In the table that follows, each of 11 crystals of space group Immm that contain silicon is listed with its formation energy and mean nearest-neighbour distance, as calculated in VASP 6.6.1 with r2SCAN. Whether every crystal in the list can be made is not something these calculations reveal, and some of them exist only on paper.

| crystal | formation energy (eV/atom) | mean nearest-neighbour distance (Å) |
|---|---|---|
| TaW3Si8 | -0.314 | 2.6211 |
| Co2NiPd2Si10 | -0.315 | 2.3237 |
| NbW3Si8 | -0.336 | 2.6221 |
| Ni3Ru2Si10 | -0.374 | 2.3361 |
| Co3Ni2Si10 | -0.430 | 2.2824 |
| Sr3Al2Si2 | -0.485 | 2.8797 |
| RuSi3O8 | -2.414 | 1.7902 |
| HfSiSn2O8 | -2.540 | 1.9073 |
| TiSi2GeO8 | -2.695 | 1.8121 |
| Hf2SiSnO8 | -3.048 | 1.9120 |
| Ti3SiO8 | -3.203 | 1.8541 |

The mean nearest-neighbour distance is largest for Sr3Al2Si2, at 2.8797 Å, and smallest for RuSi3O8, at 1.7902 Å. If we order the crystals by formation energy, the mean nearest-neighbour distance mostly increases along the list, so a higher formation energy tends to come with a larger mean nearest-neighbour distance. A case that runs against it is Co2NiPd2Si10, whose formation energy of -0.315 eV/atom exceeds the -0.485 eV/atom of Sr3Al2Si2, while its mean nearest-neighbour distance of 2.3237 Å is smaller than the value for Sr3Al2Si2, 2.8797 Å. We find another departure from the pattern in RuSi3O8 and Hf2SiSnO8. With -2.414 eV/atom, the formation energy of RuSi3O8 is higher than the -3.048 eV/atom of Hf2SiSnO8, and yet the mean nearest-neighbour distance of RuSi3O8, 1.7902 Å, is smaller than that of Hf2SiSnO8, 1.9120 Å.